### Band gap, ionisation energy and electron affinity of films with (100) faces that contain phosphorus

The table below lists band gap, ionisation energy and electron affinity for 12 films with (100) faces that contain phosphorus. All values are calculated, using r2SCAN in VASP 6.6.1.

```
crystal        crystal structure    film  band gap (eV)  ionisation energy (eV)  electron affinity (eV)
Al2InP3(100)                Imm2   4.0 Å            2.5                    6.11                     3.6
Al3As2P(100)               I-4m2   4.0 Å            2.4                    5.98                     3.6
BPS4(100)                    I-4   7.9 Å            2.3                    5.78                     3.5
Ag3PS4(100)               Pmn2_1   3.8 Å            2.0                    5.44                     3.4
Ga3Sb2P(100)                Imm2   4.2 Å            1.5                    5.25                     3.8
AlGa2P3(100)                  C2  17.3 Å            1.4                    5.67                     4.2
Ga5As3P2(100)               Imm2   7.9 Å            1.4                    5.36                     4.0
AlInP2(100)                P-4m2  18.0 Å            1.4                    5.54                     4.2
In3As2P(100)               I-4m2   8.5 Å            1.3                    5.22                     4.0
Ca4P2O(100)               I4/mmm   9.0 Å            1.1                    3.02                     1.9
Al2PN(100)                 P-4m2   5.3 Å            0.5                    4.76                     4.2
Ga3As2P(100)               I-4m2   6.0 Å            0.5                    5.34                     4.8
```

Crystals with a larger band gap mostly have a higher ionisation energy as well. It's a tendency, not a rule. The trend breaks for Ag3PS4(100) and AlGa2P3(100). Their band gaps are 2.0 eV and 1.4 eV, their ionisation energies 5.44 eV and 5.67 eV. So Ag3PS4(100) has the larger band gap but a lower ionisation energy.